Calculated formation energy and mean nearest-neighbour distance for crystals of space group Cm

Using UPET 0.3.1 at the PET-OMAD-S level, we calculated the formation energy and mean nearest-neighbour distance of 8 crystals of space group Cm. The values are listed below. The mean atomic mass is determined by the formula and does not depend on the calculations.

\begin{tabular}{lrrr}
\hline
crystal & mean atomic mass (u) & formation energy (eV/atom) & mean nearest-neighbour distance (Å) \\
\hline
Al2CdSnSb4 & 96.52 & -0.04 & 2.70 \\
NbWSi2Ge2 & 79.70 & -0.34 & 2.66 \\
GeSnSb4Se8 & 93.58 & -0.21 & 2.65 \\
AlGa2InP4 & 50.64 & -0.37 & 2.37 \\
Zn6Cd2SeS7 & 57.53 & -0.74 & 2.35 \\
Ge2Sn2C & 78.94 & 0.47 & 2.25 \\
Ta3W3C5 & 104.95 & -0.32 & 2.16 \\
Si3Ge3C2 & 40.77 & 0.32 & 1.98 \\
\hline
\end{tabular}

In this table there is no clear relation between the formation energy and the mean nearest-neighbour distance. Averaged over the 3 crystals that contain carbon, the formation energy is 0.16 eV/atom. The remaining crystals average −0.34 eV/atom. Of the crystals in the table, Ge2Sn2C has the highest formation energy (0.47 eV/atom) and Zn6Cd2SeS7 the lowest formation energy (−0.74 eV/atom).